Calculations with r2SCAN in VASP give the electron affinity, minimum direct gap and ionisation energy of the 13 films with (110) faces listed in the table below. A word on the structures: they were relaxed with PBEsol before the calculations reported here.

\begin{tabular}{lrrrrr}
\hline
crystal & crystal structure & film & electron affinity (eV) & minimum direct gap (eV) & ionisation energy (eV) \\
\hline
TiSnS4(110) & Imma & 7.5 Å & 5.5 & 0.84 & 6.3 \\
AgGaS2(110) & I-42d & 8.0 Å & 4.0 & 2.21 & 6.2 \\
CdO(110) & zinc blende & 5.4 Å & 4.6 & 1.03 & 5.7 \\
GaP(110) & zinc blende & 9.6 Å & 4.4 & 1.93 & 5.6 \\
SiC(110) & zinc blende & 9.3 Å, H-capped & 2.9 & 2.41 & 5.3 \\
Al2SbAs(110) & – & 9 Å, As at the surface & 4.2 & 1.26 & 5.2 \\
AlSb(110) & – & 9 Å, Sb at the surface & 4.2 & 1.48 & 5.1 \\
Si(110) & Ia-3 & 7.0 Å, H-capped & 3.6 & 1.24 & 4.8 \\
Sc3Al2N5(110) & C2/m & 11.6 Å & 3.9 & 1.02 & 4.8 \\
MgO(110) & rock salt & 4.5 Å & 2.8 & 1.84 & 4.6 \\
GeSn(110) & zinc blende & 10.8 Å, H-capped & 3.8 & 0.89 & 4.6 \\
C(110) & diamond & 3.8 Å, H-capped & 0.7 & 3.21 & 3.9 \\
CaH2(110) & fluorite & 5.7 Å & 1.5 & 1.89 & 3.4 \\
\hline
\end{tabular}

Of all the crystals in the table, TiSnS4(110) has the highest ionisation energy, 6.3 eV, and CaH2(110) the lowest, 3.4 eV. As a broad tendency, the crystals with the larger electron affinity are also those with the higher ionisation energy, but the tendency admits exceptions. One departure from the rule is found in Sc3Al2N5(110), whose electron affinity of 3.9 eV is larger than the 2.9 eV of SiC(110), while its ionisation energy of 4.8 eV is lower than the 5.3 eV of SiC(110).